# Table of lattice parameters c for crystals of space group P-6m2

For 6 crystals of space group P-6m2, the table gives the lattice parameters c as calculated with BLYP. The calculations were run in SIESTA. No calculation is involved in the mean atomic mass, which is obtained from the formula.

```
crystal	c (Å)	mean atomic mass (u)
TaWC2	11.578	97.2
TaMoN2	11.514	76.2
K2VCS	10.981	34.6
Mg14AlSb	10.228	30.6
Na2SeO	10.068	35.2
VAu2CS	9.408	97.8
```

Knowing the lattice parameter c of a crystal in this set says little about its mean atomic mass. Of the crystals in the table, TaWC2 has the largest lattice parameter c, at 11.578 Å, and VAu2CS has the smallest, at 9.408 Å.